Crystals of space group R3m: densities of states near the Fermi level

For 7 crystals of space group R3m we have calculated the densities of states near the Fermi level with r2SCAN+D4, using VASP, and the results are collected in the following table. The structures used here are not relaxed with the present method but had been relaxed earlier with r2SCAN. Unlike the other columns, the mean atomic mass is not calculated but follows from the formula alone.

| crystal | mean atomic mass (u) | DOS within 0.2 eV of the Fermi level (states/eV per atom) |
|---|---|---|
| Al2Au2C3 | 69 | 0.39 |
| InBSb2 | 92 | 0.15 |
| LaLuBiAs | 149 | 0.13 |
| SbAs | 98 | 0.07 |
| Hg2TeS | 140 | 0.06 |
| GaIn3Sb4 | 113 | 0.03 |
| Ga2SbAs | 84 | 0.02 |

In this set of crystals, knowing the mean atomic mass tells us little about the density of states near the Fermi level. The two show no clear connection. Of all the crystals in the table, Al2Au2C3 has the highest density of states near the Fermi level, 0.39 states/eV per atom, and Ga2SbAs the lowest, 0.02 states/eV per atom. If we separate the 4 crystals that contain antimony from the rest, the mean density of states near the Fermi level is 0.07 states/eV per atom in the first group and 0.19 states/eV per atom in the second.